Status of the maximum gap near the Fermi level, distance to the site's neighbours, change in volume per atom and maximum atomic spin moment calculations for point defects in crystals that contain lithium

I have now computed maximum gap near the Fermi level, distance to the site's neighbours, change in volume per atom and maximum atomic spin moment for 10 point defects in crystals that contain lithium with PBEsol, running the unnamed code, and the results are collected in the following table.

| crystal | crystal structure | defect | max. gap near the Fermi level (eV) | mean distance to neighbours (Å) | change in volume (%) | max. spin moment of an atom (μB) |
|---|---|---|---|---|---|---|
| Li2CrO4 | Cmcm | 12.5% V | 2.4 | 1.7079 | 0.43 | 0.18 |
| Li6BrClO2 | P4/mmm | Ni-doped, cell of 30 atoms | 1.7 | 1.9400 | 0.14 | 0.71 |
| LiTaO3 | R3c | Ti-doped, cell of 40 atoms | 3.5 | 1.9688 | -0.45 | 0.12 |
| LiAlO2 | P4_12_12 | Sn-doped, cell of 32 atoms | 2.9 | 2.0600 | 4.34 | 0.12 |
| LiAuF6 | R-3 | Cd-doped, cell of 32 atoms | 1.4 | 2.0609 | 0.21 | 0.39 |
| Li7BiO6 | R3 | F-doped, cell of 28 atoms | 1.9 | 2.0839 | 3.66 | 0.16 |
| Li2MnO3 | C2/m | F-doped, cell of 36 atoms | 1.0 | 2.1020 | 1.27 | 2.88 |
| LiNbO3 | R3c | N-doped, cell of 40 atoms | 2.0 | 2.1217 | 0.54 | 0.56 |
| LiLa2FeO6 | R-3 | S-doped, cell of 40 atoms | 0.4 | 2.1739 | 3.77 | 2.23 |
| Li2In2SeS3 | C2 | 8.33% P | 1.2 | 2.5447 | 0.48 | 0.40 |

As far as I can see, the maximum gap near the Fermi level tends to run against the maximum atomic spin moment: where the maximum atomic spin moment is larger, the maximum gap near the Fermi level is usually smaller. The trend fails for Ni-doped Li6BrClO2 and Li2In2SeS3 with 8.33% P. Ni-doped Li6BrClO2 leads in maximum atomic spin moment, 0.71 μB to 0.40 μB, and yet its maximum gap near the Fermi level of 1.7 eV is larger than the 1.2 eV of Li2In2SeS3 with 8.33% P. The same kind of exception appears for N-doped LiNbO3 and Cd-doped LiAuF6. With 0.56 μB, the maximum atomic spin moment of N-doped LiNbO3 is larger than the 0.39 μB of Cd-doped LiAuF6, yet the maximum gap near the Fermi level of N-doped LiNbO3, 2.0 eV, is larger than that of Cd-doped LiAuF6, 1.4 eV. Ti-doped LiTaO3 comes out with the largest maximum gap near the Fermi level in the table, 3.5 eV, while the smallest maximum gap near the Fermi level, 0.4 eV, belongs to S-doped LiLa2FeO6.